The following table gives 6 crystals that contain vanadium together with their volume per atom, Young's modulus and density, as obtained from PET-OMat-S calculations run in UPET. The column with the mean atomic mass follows from the formula alone, not from the calculations.

```
crystal    structure  volume per atom (Å³)  Young's modulus (GPa)  density (g/cm³)  mean atomic mass (u)
VCrCd2Pt2        R3m                 19.09                  35.52            10.41                 119.7
LaVMo2          P2/m                 20.10                  80.00             7.88                  95.4
Hf2V           P-3m1                 19.70                 109.58            11.46                 136.0
VCo2Si6        P-3m1                 13.68                 153.67             4.55                  37.5
VMnB4           Pmmm                  7.72                 481.41             5.34                  24.9
TiNbVN3        P-6m2                  9.86                 509.83             6.56                  39.0
```

At one end of the range is TiNbVN3, whose Young's modulus is highest in the table at 509.83 GPa, and at the other end is VCrCd2Pt2, whose Young's modulus is lowest, at 35.52 GPa. As a rule, though not without exceptions, the crystals whose volume per atom is larger have a lower Young's modulus. LaVMo2 and VCrCd2Pt2 are an example that does not fit. Although the volume per atom of LaVMo2 is larger (20.10 Å³, versus 19.09 Å³ for VCrCd2Pt2), its Young's modulus is higher (80.00 GPa, versus 35.52 GPa).